**Results for films that contain oxygen: work function, band gap and surface energy**

The work function, band gap and surface energy of 9 films that contain oxygen were computed with CP2K, using PBE, and are shown in the following table.

| crystal | crystal structure | film | work function (eV) | band gap (eV) | surface energy (J/m²) |
|---|---|---|---|---|---|
| ZrHf2TiO8(010) | Cmm2 | 3.4 Å | 5.7 | 0.0 | 1.9 |
| InAgO2(10-10) | R-3m | 4.8 Å | 5.6 | 0.0 | 1.4 |
| HfTa2NbO8(010) | Imm2 | 3.5 Å | 5.0 | 0.0 | 1.1 |
| CoPdSeO(11-20) | R3m | 6.3 Å | 5.0 | 0.0 | 0.5 |
| LiNiO2(001) | I4_1/amd | 6.2 Å | 5.0 | 0.0 | 1.3 |
| CoAgO2(11-20) | P6_3/mmc | 7.2 Å | 4.5 | 0.0 | 1.3 |
| RuO2(001) | rutile | 4.6 Å | 4.5 | 0.0 | 2.0 |
| HfSiO(100) | P4/nmm | 6.5 Å | 4.3 | 0.0 | 1.1 |
| NaCoO2(11-20) | R-3m | 7.3 Å | 3.2 | 0.0 | 1.6 |

For this set of crystals, the surface energy and the work function appear to vary independently of each other. The surface energy ranges from 0.5 J/m² for CoPdSeO(11-20) to 2.0 J/m² for RuO2(001).